We calculated the elastic constant C12 and volume per atom of 7 crystals of three elements with rVV10 in Quantum ESPRESSO and give the results in the table. The mean atomic mass is read off the formula, so it does not depend on the calculations.

| crystal | structure | C12 (GPa) | mean atomic mass (u) | volume per atom (Å³) |
|---|---|---|---|---|
| Ti3TaC4 | Pm-3m | 123 | 46.6 | 10.629 |
| TaMo3C4 | Pm-3m | 155 | 64.6 | 10.835 |
| Li2CdSi | Heusler | 39 | 38.6 | 16.250 |
| Li2CdGe | Heusler | 36 | 49.7 | 16.879 |
| SrCaS2 | P4/mmm | 44 | 48.0 | 25.560 |
| Sc2Ge2Te5 | P-3m1 | 20 | 97.0 | 29.776 |
| SrCaTe2 | P4/mmm | 32 | 95.7 | 35.422 |

On the whole, the elastic constant C12 falls as the volume per atom rises: where the volume per atom is larger, the elastic constant C12 tends to be lower. TaMo3C4 and Ti3TaC4 go the other way. Although the volume per atom of TaMo3C4 is larger (10.835 Å³ versus 10.629 Å³), its elastic constant C12 of 155 GPa is higher than the 123 GPa found for Ti3TaC4. The elastic constant C12 is highest for TaMo3C4 (155 GPa) and lowest for Sc2Ge2Te5 (20 GPa).